**Calculated values: minimum direct gaps of crystals with the cubic perovskite structure**

This table gives calculated minimum direct gaps for 16 crystals with the cubic perovskite structure. The calculations used G0W0@PBE and were run in VASP 6.6.1. The geometries come from an earlier relaxation with PBE. No calculation is involved in the mean atomic mass, which is obtained from the formula of each crystal.

| crystal | minimum direct gap (eV) | mean atomic mass (u) |
|---|---|---|
| BaZrO3 | 4.9 | 55 |
| LaAlO3 | 4.9 | 43 |
| CaHfO3 | 5.4 | 53 |
| TlPbI3 | 2.1 | 158 |
| CsMgF3 | 10.2 | 43 |
| BaTiO3 | 3.2 | 47 |
| MgAgF3 | 5.8 | 38 |
| CsCdCl3 | 4.1 | 70 |
| CsSnBr3 | 1.4 | 98 |
| RbTaO3 | 3.5 | 63 |
| RbMgF3 | 11.0 | 33 |
| CsHgF3 | 4.4 | 78 |
| CsCdF3 | 7.0 | 60 |
| NaTaO3 | 4.3 | 50 |
| TaAgO3 | 3.5 | 67 |
| KTaO3 | 3.9 | 54 |

At 11.0 eV, RbMgF3 has the largest minimum direct gap in the table, and CsSnBr3, at 1.4 eV, has the smallest. As a rule, though with some exceptions, the minimum direct gap is smaller for crystals whose mean atomic mass is higher. Against this tendency, the minimum direct gap of CsHgF3 is larger than that of BaTiO3, 4.4 eV as opposed to 3.2 eV, even though CsHgF3 has the higher mean atomic mass of the two (78 u as opposed to 47 u). In the series NaTaO3 4.3 eV, KTaO3 3.9 eV, RbTaO3 3.5 eV, where one element is replaced by the next one down in the same group, the minimum direct gap falls at each step. Taken as a group, the 3 crystals that contain magnesium average 9.0 eV in minimum direct gap. The others average 4.0 eV.